The table below lists the band gap and effective electron mass of 8 crystals of space group C2/m that contain nitrogen, calculated with LDA in SIESTA. The underlying structures are those obtained from an earlier relaxation with PBE. Mean atomic masses are also listed. They follow from the formula of each crystal rather than from the calculations.

| crystal | mean atomic mass (u) | band gap (eV) | electron mass (mₑ) |
|---|---|---|---|
| ScInN2 | 46.95 | 1.077 | 0.2 |
| Sc3In2N5 | 43.45 | 1.097 | 0.5 |
| Sc3InN4 | 38.21 | 0.880 | 0.5 |
| Sc4GaInN6 | 37.37 | 0.879 | 0.5 |
| Sc3Ga2N5 | 34.43 | 0.741 | 0.4 |
| Sc4AlInN6 | 33.81 | 0.818 | 0.4 |
| Sc10GaInN12 | 33.42 | 0.335 | 0.2 |
| Sc3Al2N5 | 25.89 | 0.388 | 0.3 |

The band gap ranges from 0.335 eV for Sc10GaInN12 to 1.097 eV for Sc3In2N5. The band gap and the mean atomic mass show a broad tendency to go together. Crystals with a larger band gap mostly also have a higher mean atomic mass. Against this tendency, Sc3In2N5 has a larger band gap than ScInN2 (1.097 eV and 1.077 eV) but a lower mean atomic mass (43.45 u and 46.95 u). The band gap increases monotonically in the series Sc3Al2N5 0.388 eV, Sc3Ga2N5 0.741 eV, Sc3In2N5 1.097 eV, where only one element changes, moving down a group.

Whether all of these crystals can actually be made is not addressed by calculations of this kind. Several exist only on paper.